## Mean nearest-neighbour distance, Young's modulus and transverse speed of sound for a set of crystals of 5 elements

The table below lists the mean nearest-neighbour distance, Young's modulus and transverse speed of sound of 20 crystals of 5 elements, all of which were calculated with SevenNet-0 in SevenNet 0.13.0.

| crystal | mean nearest-neighbour distance (Å) | Young's modulus (GPa) | transverse speed of sound (km/s) |
|---|---|---|---|
| Sr2Pd4BiAsP2 (Amm2) | 2.6611 | 45 | 1.463 |
| Ga2CuAgTeSe3 (P1) | 2.5021 | 39 | 1.614 |
| Li2MgSnSe3S (Pc) | 2.4888 | 31 | 1.855 |
| ScAlGaInS6 (R3) | 2.4563 | 67 | 2.609 |
| KSrHfBiO6 (P4_2/mmc) | 2.2584 | 196 | 3.397 |
| BaSrHfSnO6 (R-3m) | 2.2468 | 220 | 3.516 |
| ZrHf3WMoN6 (R3) | 2.2241 | 267 | 2.877 |
| Ba2CaNb4PbO12 (I4/mmm) | 2.2183 | 159 | 3.029 |
| La3Y3TaNbO14 (P1) | 2.1274 | 162 | 3.237 |
| Hf2TiSnC2O2 (Pm) | 2.1223 | 93 | 2.037 |
| BaSrHfTiO6 (Amm2) | 2.1164 | 186 | 3.363 |
| BaSrCoNiO5 (Pmmm) | 2.0579 | 104 | 2.595 |
| Li2Ta3NbAg2O12 (R3) | 2.0022 | 117 | 2.465 |
| HfTiTaRuO8 (P-1) | 1.9924 | 194 | 3.095 |
| Sc2AlGa3In2O12 (R3) | 1.9740 | 176 | 3.444 |
| HfSiGeSnO8 (P2) | 1.8951 | 238 | 3.615 |
| ZnCdSiGeO6 (R3) | 1.8836 | 119 | 2.762 |
| HfSiGePbO8 (Imm2) | 1.8818 | 239 | 3.475 |
| CaCdH2Cl2O2 (P3m1) | 1.7697 | 30 | 1.874 |
| SrHf2Si6PbO18 (P312) | 1.7412 | 121 | 3.152 |

Among these crystals, ZrHf3WMoN6 has the highest Young's modulus, at 267 GPa, while CaCdH2Cl2O2 has the lowest, at 30 GPa. The table suggests that a higher Young's modulus goes, more often than not, with a higher transverse speed of sound. This tendency does not hold everywhere. ZrHf3WMoN6 has a higher Young's modulus than Sc2AlGa3In2O12 (267 GPa against 176 GPa), yet its transverse speed of sound of 2.877 km/s is lower than the 3.444 km/s of Sc2AlGa3In2O12. Taking the mean Young's modulus separately, we obtain 195 GPa for the 9 crystals that contain hafnium and 95 GPa for all others.